# Table of Young's modulus, bulk modulus and density for crystals of space group Pm

UPET 0.3.1 calculations with PET-OMat-S supplied the Young's modulus, bulk modulus and density of the 11 crystals of space group Pm tabulated below.

| crystal | Young's modulus (GPa) | bulk modulus (GPa) | density (g/cm³) |
|---|---|---|---|
| NiPd3Ir4Si5Ge3 | 180.44 | 164 | 10.402 |
| IrRu3Si4 | 279.91 | 219 | 9.187 |
| Pb8Te3SeS4 | 43.02 | 33 | 7.647 |
| HfTiNb2Si4 | 260.37 | 167 | 6.915 |
| Ti3Al2Ni3 | 90.59 | 128 | 5.620 |
| Zn3CdTe3S | 53.91 | 44 | 5.254 |
| ScVAlAs | 120.22 | 97 | 4.841 |
| ZrSi2GeSn2N8 | 127.84 | 129 | 4.795 |
| Y2Al3Ga3N8 | 177.90 | 147 | 4.682 |
| AlGa2As3 | 97.20 | 62 | 4.563 |
| Li6VPO8 | 99.41 | 66 | 2.506 |

In most cases, a crystal whose bulk modulus is higher also has a higher Young's modulus. Compared with Li6VPO8, Ti3Al2Ni3 has a higher bulk modulus, 128 GPa against 66 GPa. Even so, its Young's modulus of 90.59 GPa is lower than that of Li6VPO8, 99.41 GPa. The Young's modulus ranges from 43.02 GPa for Pb8Te3SeS4 to 279.91 GPa for IrRu3Si4. Averaged over the 4 crystals that contain silicon, the Young's modulus is 212.14 GPa, against 97.46 GPa for the rest.